Calculated volume per atom, minimum optical phonon frequency, maximum zone-centre phonon frequency without LO shift and formation energy of crystals that contain tin

We calculated the volume per atom, minimum optical phonon frequency, maximum zone-centre phonon frequency without LO shift and formation energy for 11 crystals that contain tin with MACE-MPA-0 in MACE. The results are given in the table.

\begin{tabular}{lrrrrr}
\hline
crystal & structure & volume per atom (Å³) & min. optical phonon at Γ (cm⁻¹) & max. phonon at Γ, no LO shift (cm⁻¹) & formation energy (eV/atom) \\
\hline
CuSnO2 & P4/nmm & 16.5 & 32.8 & 517.0 & -1.01 \\
ZnCdSnO3 & Pmm2 & 17.9 & 24.5 & 555.2 & -1.21 \\
Mg2TiSnO6 & Pmm2 & 13.8 & -121.8 & 860.1 & -2.39 \\
Si4Ge7Sn & Cm & 23.3 & 70.8 & 396.8 & 0.04 \\
Cu3Ag3Sn2 & Pm & 16.9 & 45.5 & 158.3 & 0.05 \\
Cu3AgAu2Sn2 & Amm2 & 17.3 & 33.3 & 162.8 & 0.02 \\
Sr3Zr2SnO9 & P4/mmm & 14.5 & -60.2 & 767.6 & -3.01 \\
Sn5Sb & Cm & 28.5 & 28.6 & 113.8 & 0.02 \\
LaSn2 & Cmce & 29.7 & -33.4 & 130.0 & -0.55 \\
Ga4CdSnO8 & F-43m & 12.3 & 108.9 & 604.4 & -1.71 \\
NiCu3Au2Sn2 & Pm & 15.9 & 36.5 & 168.2 & -0.04 \\
\hline
\end{tabular}

- Of all entries, LaSn2 had the largest volume per atom (29.7 Å³) and Ga4CdSnO8 the smallest volume per atom (12.3 Å³).
- On the whole, the volume per atom was smaller where the maximum zone-centre phonon frequency without LO shift was higher.
- Comparing ZnCdSnO3 with NiCu3Au2Sn2 gave a counterexample. The maximum zone-centre phonon frequency without LO shift of ZnCdSnO3, 555.2 cm⁻¹, was higher than that of NiCu3Au2Sn2, 168.2 cm⁻¹, whereas its volume per atom, 17.9 Å³, was larger than the 15.9 Å³ found for NiCu3Au2Sn2.
- Averaged over the 5 crystals that contain oxygen, the volume per atom was 15.0 Å³. The remaining crystals averaged 21.9 Å³.

Some phonon frequencies in the table were given with a minus sign. By convention this marked them as imaginary, and an imaginary frequency showed that the structure was not stable in this form.